## Calculated minimum direct gaps of crystals that contain calcium

Using FLEUR at the LDA level, we calculated the minimum direct gaps of 11 crystals that contain calcium. The results are tabulated below. The geometries used here were obtained from an earlier relaxation with PBEsol. The mean atomic mass in the table is not a calculated result but follows directly from the chemical formula.

| crystal | minimum direct gap (eV) | mean atomic mass (u) |
|---|---|---|
| CaGaSnH (P3m1) | 0.817 | 57 |
| CaZn2P2 (P-3m1) | 0.925 | 47 |
| CaBe2As2 (P-3m1) | 1.293 | 42 |
| CaZnTeSe (R3m) | 1.360 | 78 |
| SrCaTi2O6 (I-42m) | 2.180 | 32 |
| Ca2TiSiO6 (P4/mmm) | 2.396 | 25 |
| CaSb2O6 (P-31m) | 3.040 | 42 |
| SrCaO2 (P4/mmm) | 3.173 | 40 |
| CaH2 (Pnma) | 3.461 | 14 |
| SrCa3O4 (R-3m) | 3.581 | 34 |
| CaLiAlF6 (P312) | 7.684 | 21 |

There is a broad tendency for a higher mean atomic mass to go with a smaller minimum direct gap. The tendency does not hold for CaZnTeSe and CaZn2P2. The mean atomic mass is 78 u for CaZnTeSe and 47 u for CaZn2P2, while the minimum direct gap is 1.360 eV and 0.925 eV respectively, so the minimum direct gap of CaZnTeSe is larger. CaLiAlF6 tops the table for minimum direct gap with 7.684 eV, while CaGaSnH comes last with 0.817 eV.